The maximum shift of a host atom, density of states near the Fermi level and outward shift of the neighbours of point defects in crystals that contain hafnium

What follows is a set of 20 point defects in crystals that contain hafnium, with the maximum shift of a host atom, density of states near the Fermi level and outward shift of the neighbours of each worked out by calculation with r2SCAN in VASP.

| crystal | crystal structure | defect | max. shift of a host atom (Å) | DOS within 0.4 eV of the Fermi level (states/eV per atom) | mean outward shift of neighbours (Å) |
|---|---|---|---|---|---|
| HfMo2 | cubic Laves | Mo-on-Hf antisite, cell of 24 atoms | 0.0 | 0.587 | -0.013 |
| Hf2NbC3 | I4/mmm | Nb-on-Hf antisite, cell of 30 atoms | 0.0 | 0.243 | -0.021 |
| HfTa2C3 | I4/mmm | Hf-on-Ta antisite, cell of 30 atoms | 0.0 | 0.263 | 0.029 |
| HfCu2P2 | P-3m1 | Hf vacancy, cell of 29 atoms | 0.1 | 0.310 | -0.018 |
| HfAl | P4/mmm | Al vacancy, cell of 31 atoms | 0.1 | 0.671 | 0.005 |
| HfAl2 | P6_3/mmc | Hf vacancy, cell of 35 atoms | 0.1 | 0.324 | 0.013 |
| HfNb3Al2C2 | P3m1 | Al vacancy (next to 6 Al and 6 Nb), cell of 31 atoms | 0.1 | 0.372 | -0.017 |
| HfC | rock salt | C vacancy, cell of 31 atoms | 0.1 | 0.165 | 0.081 |
| ZrHfN2 | P-6m2 | N vacancy, cell of 35 atoms | 0.1 | 0.266 | 0.028 |
| HfTi3C2N2 | Pmmm | N vacancy (next to 2 Hf and 4 Ti), cell of 31 atoms | 0.1 | 0.275 | 0.084 |
| HfNbC2 | R-3m | C vacancy, cell of 27 atoms | 0.1 | 0.268 | 0.091 |
| ZrHf2CN2 | Imm2 | Zr vacancy, cell of 29 atoms | 0.1 | 0.203 | 0.097 |
| Zr2Hf2CN3 | R-3m | Hf vacancy, cell of 31 atoms | 0.1 | 0.224 | 0.122 |
| Hf8N5 | P-4m2 | Hf vacancy (site 2 of 4), cell of 25 atoms | 0.1 | 0.407 | 0.035 |
| ZrHf3C2N2 | Pmm2 | Hf vacancy (site 2 of 3), cell of 31 atoms | 0.1 | 0.151 | 0.118 |
| HfTiC2 | P4/mmm | Ti vacancy, cell of 31 atoms | 0.2 | 0.251 | 0.136 |
| Hf2TaC3 | Immm | C vacancy (site 2 of 2), cell of 29 atoms | 0.2 | 0.208 | 0.088 |
| HfCo2 | cubic Laves | Co-on-Hf antisite, cell of 24 atoms | 0.2 | 0.856 | -0.054 |
| ZrHfTa2Si4 | Pmm2 | Hf vacancy, cell of 31 atoms | 0.2 | 0.495 | -0.065 |
| ZrHfSe4 | R-3m | Se vacancy (next to 1 Hf, 3 Se and 3 Zr), cell of 23 atoms | 0.7 | 0.377 | -0.200 |

- Where the density of states near the Fermi level is higher, the outward shift of the neighbours is usually smaller.
- One pair that breaks the pattern is the Hf vacancy in Hf8N5 and the Nb-on-Hf antisite in Hf2NbC3. Although the Hf vacancy in Hf8N5 has a higher density of states near the Fermi level (0.407 states/eV per atom, compared with 0.243 states/eV per atom for the Nb-on-Hf antisite in Hf2NbC3), its outward shift of the neighbours is larger (0.035 Å, compared with -0.021 Å).
- A further exception comes from the Ti vacancy in HfTiC2 and the C vacancy in HfC. The density of states near the Fermi level of the Ti vacancy in HfTiC2 is higher, 0.251 states/eV per atom compared with 0.165 states/eV per atom, but its outward shift of the neighbours of 0.136 Å is larger than the 0.081 Å found for the C vacancy in HfC.
- The Al vacancy in HfNb3Al2C2 (0.372 states/eV per atom) and the Se vacancy in ZrHfSe4 (0.377 states/eV per atom) are a near match in density of states near the Fermi level. In outward shift of the neighbours, however, they stand well apart, at -0.017 Å and -0.200 Å.